The table below lists the formation energy and elastic constant C44 of 14 crystals of space group Pa-3, all calculated at the PET-OMAD-S level with UPET.

```json
[
  {"crystal": "RuS2", "formation energy (eV/atom)": -0.71, "C44 (GPa)": 94.68},
  {"crystal": "PtP2", "formation energy (eV/atom)": -0.78, "C44 (GPa)": 77.47},
  {"crystal": "SiP2", "formation energy (eV/atom)": -0.20, "C44 (GPa)": 73.55},
  {"crystal": "PtAs2", "formation energy (eV/atom)": -0.52, "C44 (GPa)": 65.01},
  {"crystal": "RuTe2", "formation energy (eV/atom)": -0.32, "C44 (GPa)": 60.35},
  {"crystal": "SiAs2", "formation energy (eV/atom)": -0.01, "C44 (GPa)": 58.30},
  {"crystal": "PtSb2", "formation energy (eV/atom)": -0.49, "C44 (GPa)": 47.20},
  {"crystal": "RhSe2", "formation energy (eV/atom)": -0.47, "C44 (GPa)": 44.25},
  {"crystal": "CuS2", "formation energy (eV/atom)": -0.20, "C44 (GPa)": 40.97},
  {"crystal": "GaAs", "formation energy (eV/atom)": -0.19, "C44 (GPa)": 39.35},
  {"crystal": "PdSb2", "formation energy (eV/atom)": -0.37, "C44 (GPa)": 30.30},
  {"crystal": "InAs", "formation energy (eV/atom)": -0.11, "C44 (GPa)": 25.68},
  {"crystal": "SiSb2", "formation energy (eV/atom)": 0.20, "C44 (GPa)": 22.30},
  {"crystal": "AuSb2", "formation energy (eV/atom)": -0.09, "C44 (GPa)": 21.22}
]
```

- No crystal in the table exceeds SiSb2 in formation energy (0.20 eV/atom), and none falls below PtP2 (-0.78 eV/atom).
- A higher elastic constant C44 tends to go with a lower formation energy in this table.
- The tendency does not hold for SiAs2 and PdSb2. Although the elastic constant C44 of SiAs2 is higher (58.30 GPa as against 30.30 GPa), its formation energy of -0.01 eV/atom is higher than the -0.37 eV/atom of PdSb2.
- Another case of this kind concerns SiP2 and PtSb2. Although the elastic constant C44 of SiP2 is higher (73.55 GPa, as opposed to 47.20 GPa for PtSb2), its formation energy is higher, namely -0.20 eV/atom against -0.49 eV/atom.